Crystals of space group I4_1/a and their volume per atom and density

So far, 11 crystals of space group I4_1/a have been calculated with PET-OMat-S in UPET 0.3.1, and their volume per atom and density are listed in the table. Only the mean atomic mass does not come from the calculations, since it follows directly from the formula.

| crystal | mean atomic mass (u) | volume per atom (Å³) | density (g/cm³) |
|---|---|---|---|
| HfSnSe4 | 102.18 | 25.0 | 6.8 |
| HfSnS4 | 70.91 | 21.2 | 5.5 |
| SrWO4 | 55.91 | 15.3 | 6.1 |
| AgO | 61.93 | 14.0 | 7.4 |
| SrMn2O4 | 37.36 | 13.3 | 4.7 |
| YCrO4 | 34.15 | 12.1 | 4.7 |
| CaNi2O4 | 31.64 | 11.7 | 4.5 |
| HfSnO4 | 60.20 | 11.6 | 8.6 |
| LuVO4 | 48.32 | 11.6 | 6.9 |
| ZrTiO4 | 33.85 | 11.0 | 5.1 |
| ZrSiO4 | 30.55 | 10.1 | 5.0 |

Ranked by volume per atom, HfSnSe4 stands at the top with 25.0 Å³ and ZrSiO4 at the bottom with 10.1 Å³. With some exceptions, the crystals whose mean atomic mass is higher also show a larger volume per atom. Against this trend, HfSnO4 has a higher mean atomic mass than SrMn2O4 (60.20 u and 37.36 u), but its volume per atom of 11.6 Å³ is smaller than the 13.3 Å³ of SrMn2O4. In the series HfSnO4 11.6 Å³, HfSnS4 21.2 Å³, HfSnSe4 25.0 Å³, where one element moves down its group, the volume per atom rises at each step. Taking the 3 crystals that contain tin separately, their mean volume per atom is 19.3 Å³, and that of the others 12.4 Å³.